This entry gives the calculated Young's modulus and c-axis product of resistivity and mean free path for 8 crystals that contain silver, obtained with PBEsol in the unnamed code.

```
crystal	structure	Young's modulus (GPa)	c-axis product of resistivity and mean free path (×10⁻¹⁶ Ω m²)
CuAgIrRu	P4mm	272	16.640
AgMo3	P4/mmm	181	14.405
Cu3AgPt2	P3m1	191	13.597
AlNiAg	I4mm	129	11.781
Ag3Pt	I4/mmm	119	10.564
LiAgGe	P6_3/mmc	59	8.965
Zn2CuAg	P4/mmm	94	8.877
Ta2Ag	CdI2 type	138	4.829
```

A larger c-axis product of resistivity and mean free path generally goes along with a higher Young's modulus in this table, although the trend is not strict. Compared with Ta2Ag, Ag3Pt has a larger c-axis product of resistivity and mean free path (10.564 ×10⁻¹⁶ Ω m² against 4.829 ×10⁻¹⁶ Ω m²) and still a Young's modulus that is lower (119 GPa against 138 GPa). No crystal here exceeds CuAgIrRu in Young's modulus (272 GPa), and none falls below LiAgGe (59 GPa). A mean Young's modulus of 186 GPa holds for the 3 crystals that contain copper, against 125 GPa for the rest.